# Point defects in crystals that contain nickel and their maximum atomic spin moment and density of states near the Fermi level

We ran r2SCAN calculations in the unnamed code on 12 point defects in crystals that contain nickel, and what you see in the table are the resulting maximum atomic spin moment and density of states near the Fermi level.

```
crystal     crystal structure                                      defect  max. spin moment of an atom (μB)  DOS within 0.4 eV of the Fermi level (states/eV per atom)
AlNi3              Cu3Au type                  Cu-doped, cell of 32 atoms                               0.4                                                       0.61
LaNi5                  P6/mmm                La vacancy, cell of 35 atoms                               0.7                                                       0.93
Ni                        fcc                                     6.25% W                               0.8                                                       1.12
NiPt3              Cu3Au type                                    16.7% Zn                               0.9                                                       0.82
Sc5Co4Ni               P4/mmm                  Ru-doped, cell of 40 atoms                               1.2                                                       0.45
Al2NiCu                    Cm                                    16.7% Fe                               1.8                                                       0.29
Co5Ni4                 I4/mmm  close pair of Au dopants, cell of 27 atoms                               2.0                                                       0.89
Ni3W4                    Fmm2                                    12.5% Mn                               3.0                                                       0.78
FeNi                   P4/mmm                  Pd-doped, cell of 32 atoms                               3.0                                                       0.62
FeNi4Pd2Pt               P4mm                  Ir-doped, cell of 32 atoms                               3.3                                                       0.91
Mn2CoNi9               P4/mmm                  Mo-doped, cell of 48 atoms                               3.7                                                       0.76
MnFeNi3Pd3               Pmmm                                    8.33% Li                               4.0                                                       0.50
```

Knowing the maximum atomic spin moment of a crystal in this table doesn't really tell you much about its density of states near the Fermi level. Among these crystals, Ni with 6.25% W has the highest density of states near the Fermi level, 1.12 states/eV per atom, while Al2NiCu with 16.7% Fe has the lowest, 0.29 states/eV per atom.